# Results for crystals that contain aluminium: effective hole mass, Young's modulus and bulk modulus

Below are 15 crystals that contain aluminium. Their effective hole mass, Young's modulus and bulk modulus come from PBEsol calculations run in the unnamed code.

```
crystal      structure  hole mass (mₑ)  Young's modulus (GPa)  bulk modulus (GPa)
AlInS2            C2/c           0.506                   28.9               23.55
Mg2AlAgTe4       I-42m           0.380                   37.0               41.99
Al4GaSb5           I-4           0.149                   74.5               53.43
Al7Sb2As4P         R3m           0.254                   92.1               66.85
Al2In3P5          Imm2           0.235                   95.4               74.56
AlCu2BSe4          I-4           0.395                   99.8               85.51
Al3Ga3As4P2         P1           0.202                  109.9               75.84
Y3AlN4              Pm           0.675                  111.2              130.35
AlGa3InP5          R3m           0.273                  115.3               80.49
Al3InB2P6           Cm           0.380                  137.5               96.21
LuSc2AlO6        P-6m2           1.148                  176.5              174.94
AlGaO3              R3           1.678                  273.2              189.06
AlGa2N3         Cmc2_1           0.532                  278.7              193.01
Sc3AlGa2N6        C2/m           0.257                  335.8              189.30
Sc4AlInN6         C2/m           0.493                  348.7              210.59
```

Crystals with a higher bulk modulus mostly have a higher Young's modulus as well, though not in every case. This does not hold for AlCu2BSe4 against Al3Ga3As4P2. With 85.51 GPa its bulk modulus is higher than the 75.84 GPa of Al3Ga3As4P2, but its Young's modulus is lower: 99.8 GPa compared with 109.9 GPa.